**Computed outward shift of the neighbours and maximum shift of a host atom of point defects in crystals that contain silicon**

The table below lists the outward shift of the neighbours and maximum shift of a host atom of 6 point defects in crystals that contain silicon, calculated with CHGNet 0.3.0+D3(BJ) in the chgnet package.

| crystal | crystal structure | defect | mean outward shift of neighbours (Å) | max. shift of a host atom (Å) |
|---|---|---|---|---|
| ZnSiO3 | R32 | O vacancy (2-fold site), cell of 39 atoms | 0.3 | 0.29 |
| Si2CO6 | C2 | Si-on-C antisite, cell of 36 atoms | 0.2 | 0.22 |
| NaLiSiH6 | F-43m | H vacancy, cell of 35 atoms | 0.2 | 0.21 |
| ZrHfSi2O8 | I-4m2 | Si vacancy (site 2 of 2), cell of 47 atoms | 0.2 | 0.19 |
| BaTlSiH | P3m1 | H vacancy, cell of 35 atoms | 0.1 | 0.13 |
| SiGe5N8 | Pm | N vacancy (site 3 of 8), cell of 27 atoms | 0.0 | 0.03 |

On the whole, the outward shift of the neighbours follows the maximum shift of a host atom. Where the maximum shift of a host atom is larger, the outward shift of the neighbours is usually larger too. Averaged over the 3 crystals that contain oxygen, the outward shift of the neighbours is 0.2 Å, against 0.1 Å for the rest.